The volume per atom and maximum atomic spin moment shown here for 15 crystals of three elements come from PBE calculations run in VASP 6.6.1. Mean atomic masses in the table follow from the formulas and are not results of the calculations.

<table>
<tr><th>crystal</th><th>structure</th><th>volume per atom (Å³)</th><th>max. spin moment of an atom (μB)</th><th>mean atomic mass (u)</th></tr>
<tr><td>Li4Sc5Cr2</td><td>Pbam</td><td>20.5</td><td>2.70</td><td>32</td></tr>
<tr><td>Y2Ga10Fe</td><td>I4/mmm</td><td>19.1</td><td>0.90</td><td>72</td></tr>
<tr><td>VSiP3</td><td>Pnma</td><td>17.4</td><td>1.74</td><td>34</td></tr>
<tr><td>Mn2AlSn2</td><td>Cmce</td><td>17.2</td><td>2.51</td><td>75</td></tr>
<tr><td>La8Ni5B12</td><td>C2/m</td><td>17.2</td><td>0.00</td><td>61</td></tr>
<tr><td>LaAl10Fe2</td><td>Cmcm</td><td>16.1</td><td>0.00</td><td>40</td></tr>
<tr><td>Ti4CoSi</td><td>P4/mcc</td><td>15.3</td><td>0.00</td><td>46</td></tr>
<tr><td>Co8Ag3Ir3</td><td>P3m1</td><td>13.4</td><td>1.79</td><td>98</td></tr>
<tr><td>Lu4Ni13B4</td><td>Cmmm</td><td>13.0</td><td>0.00</td><td>72</td></tr>
<tr><td>V3Ni2Si3</td><td>Cmcm</td><td>12.7</td><td>0.00</td><td>44</td></tr>
<tr><td>LuFe2O4</td><td>C2/m</td><td>12.2</td><td>3.59</td><td>50</td></tr>
<tr><td>CdFe5O8</td><td>F-43m</td><td>11.5</td><td>3.83</td><td>37</td></tr>
<tr><td>Mn2Os5B4</td><td>Pbam</td><td>11.4</td><td>3.50</td><td>100</td></tr>
<tr><td>MnZnO2</td><td>C2/m</td><td>10.6</td><td>4.40</td><td>38</td></tr>
<tr><td>LuCoB4</td><td>Pbam</td><td>9.1</td><td>0.00</td><td>46</td></tr>
</table>

In these data, maximum atomic spin moment and volume per atom do not appear to be related in any clear way. Averaged over the 3 crystals that contain oxygen, the maximum atomic spin moment is 3.94 μB. For the rest it is 1.09 μB.

Volumes from PBE are usually slightly larger than measured ones, which makes the densities slightly too low.